# Density of states near the Fermi level, mean nearest-neighbour distance and net spin moment per atom of films with (11-20) faces

The table lists the density of states near the Fermi level, mean nearest-neighbour distance and net spin moment per atom of 6 films with (11-20) faces. All values were calculated with LDA in VASP 6.6.1.

| crystal | crystal structure | film | DOS within 0.2 eV of the Fermi level (states/eV per atom) | mean nearest-neighbour distance (Å) | net moment per atom (μB) |
|---|---|---|---|---|---|
| NaFeO2(11-20) | R-3m | 8.6 Å | 0.562 | 1.954 | 0.42 |
| NiPt(11-20) | R-3m | 8.0 Å | 1.855 | 2.497 | 0.50 |
| CrCuSe2(11-20) | R3m | 3.6 Å | 0.438 | 2.327 | 0.75 |
| CoAg(11-20) | WC type | 6.6 Å | 1.098 | 2.401 | 0.80 |
| MnSiSb2(11-20) | P3m1 | 4.0 Å | 0.647 | 2.634 | 0.84 |
| NaSmS2(11-20) | R-3m | 4.0 Å | 2.570 | 2.613 | 1.25 |

The mean nearest-neighbour distance and the net spin moment per atom tend to go together. A larger mean nearest-neighbour distance mostly comes with a larger net spin moment per atom. One exception is NiPt(11-20) against CrCuSe2(11-20). NiPt(11-20) has the larger mean nearest-neighbour distance (2.497 Å against 2.327 Å). Yet its net spin moment per atom is smaller: 0.50 μB against 0.75 μB.